Calculated with PET-OMat-S in UPET 0.3.1, the Poisson's ratio, longitudinal speed of sound and estimated Vickers hardness of 19 crystals of four elements are set out below.

| crystal | structure | Poisson's ratio | longitudinal speed of sound (km/s) | estimated Vickers hardness (GPa) |
|---|---|---|---|---|
| Al3GaSbAs3 | Imm2 | 0.2467 | 5.099 | 5.4 |
| Al5GaP2N4 | P31m | 0.2551 | 8.447 | 11.5 |
| Al3GaSb2As2 | P-4m2 | 0.2544 | 4.847 | 4.9 |
| GaIn4Sb3As2 | Cm | 0.2774 | 3.661 | 3.3 |
| Al2GaAs2N | P3m1 | 0.3122 | 5.366 | 4.9 |
| AlGa2Sb2As | Imm2 | 0.2398 | 4.353 | 4.7 |
| GaIn4Sb3P2 | R3m | 0.2828 | 3.768 | 3.3 |
| AlGa3InSb5 | Pm | 0.2507 | 3.821 | 3.7 |
| Ga3InAs2N2 | Pm | 0.2936 | 4.909 | 6.1 |
| Ga2In2SbP3 | Amm2 | 0.2714 | 4.517 | 4.5 |
| Al4GaBN6 | P3m1 | 0.3384 | 8.907 | 10.9 |
| SiGeSnN4 | P2_1/m | 0.3132 | 7.259 | 10.6 |
| AlIn5As3N3 | P3m1 | 0.3285 | 4.381 | 4.2 |
| Ga2In3As3P2 | Imm2 | 0.2608 | 4.461 | 4.8 |
| AlGaInN3 | Imm2 | 0.2616 | 7.031 | 13.4 |
| Al2GaIn2P5 | Cm | 0.2603 | 5.815 | 6.1 |
| In4Sb2PN | Pmm2 | 0.3331 | 3.734 | 2.9 |
| Al3GaB2Sb6 | P31m | 0.2553 | 4.554 | 4.9 |
| GaBPN | Pmn2_1 | 0.1928 | 8.379 | 17.7 |

The estimated Vickers hardness ranges from 2.9 GPa for In4Sb2PN to 17.7 GPa for GaBPN. The longitudinal speeds of sound and estimated Vickers hardnesses broadly rise together: crystals with a higher longitudinal speed of sound mostly show a higher estimated Vickers hardness. Al2GaAs2N is an exception: its longitudinal speed of sound is higher than that of Ga3InAs2N2 (5.366 km/s against 4.909 km/s), yet its estimated Vickers hardness is lower (4.9 GPa against 6.1 GPa). The comparison of Al4GaBN6 with AlGaInN3 gives a further exception. The longitudinal speed of sound is 8.907 km/s for Al4GaBN6 and 7.031 km/s for AlGaInN3, so Al4GaBN6 has the higher longitudinal speed of sound, yet its estimated Vickers hardness of 10.9 GPa is lower than the value of 13.4 GPa for AlGaInN3. The mean estimated Vickers hardness is 11.2 GPa for the 3 crystals that contain boron and 5.9 GPa for the remainder.